**Computed ionisation energy, electron affinity and minimum direct gap for films that contain germanium**

The table below lists the ionisation energy, electron affinity and minimum direct gap of 17 films that contain germanium. All values were calculated with PBE0@PBE in GPAW 26.7.0. Before these calculations, the structures were relaxed with PBEsol.

| crystal | crystal structure | film | ionisation energy (eV) | electron affinity (eV) | minimum direct gap (eV) |
|---|---|---|---|---|---|
| ZrGeO4(001) | I4_1/a | 5.3 Å | 9.1 | 2.7 | 6.601 |
| GeO2(100) | P4_12_12 | 7.5 Å | 9.3 | 4.0 | 5.372 |
| SiGeO4(001) | P2_1/c | 9.3 Å | 8.9 | 3.7 | 5.270 |
| SiGeN2O(100) | P2_1 | 9.6 Å | 8.1 | 3.1 | 5.194 |
| GeSnO4(100) | P-42_1m | 4.6 Å | 10.2 | 5.2 | 5.105 |
| Mg2ZnGeO4(110) | – | 8 Å, Ge at the surface | 5.5 | 1.8 | 5.052 |
| MgGeN2(010) | Pna2_1 | 10.0 Å | 6.8 | 2.6 | 4.147 |
| Si3Ge2(001) | C2/m | 5.3 Å, H-capped | 6.0 | 2.4 | 3.645 |
| Si2Ge3Sn(100) | I-4m2 | 4.1 Å, H-capped | 5.4 | 2.6 | 2.854 |
| Si3Ge(11-20) | R3m | 5.8 Å, H-capped | 5.5 | 2.7 | 2.798 |
| Si2Ge(100) | C2/m | 11.7 Å, H-capped | 5.3 | 3.0 | 2.281 |
| Ge2TeS(010) | Cm | 4.0 Å | 5.5 | 3.4 | 2.200 |
| Si3GeSn2(100) | I-4m2 | 8.3 Å, H-capped | 5.2 | 3.0 | 2.149 |
| SiGe(010) | Ama2 | 22.2 Å, H-capped | 5.2 | 3.3 | 1.894 |
| Ca4SiGe(101) | P4/mmm | 4.1 Å | 3.3 | 1.7 | 1.727 |
| GeTe(11-20) | R3m | 4.2 Å | 5.0 | 3.5 | 1.600 |
| ZnGeP2(110) | I-42d | 5.8 Å | 6.2 | 4.8 | 1.525 |

Among these crystals, ZnGeP2(110) had the smallest minimum direct gap (1.525 eV) and ZrGeO4(001) the largest (6.601 eV). In most cases, a larger minimum direct gap was accompanied by a higher ionisation energy. An exception to this tendency was Si2Ge(100): its minimum direct gap was larger than that of ZnGeP2(110) (2.281 eV against 1.525 eV), yet its ionisation energy was lower (5.3 eV against 6.2 eV). The minimum direct gap was almost equal for GeSnO4(100) (5.105 eV) and Mg2ZnGeO4(110) (5.052 eV), whereas the ionisation energy was 10.2 eV for the former and 5.5 eV for the latter.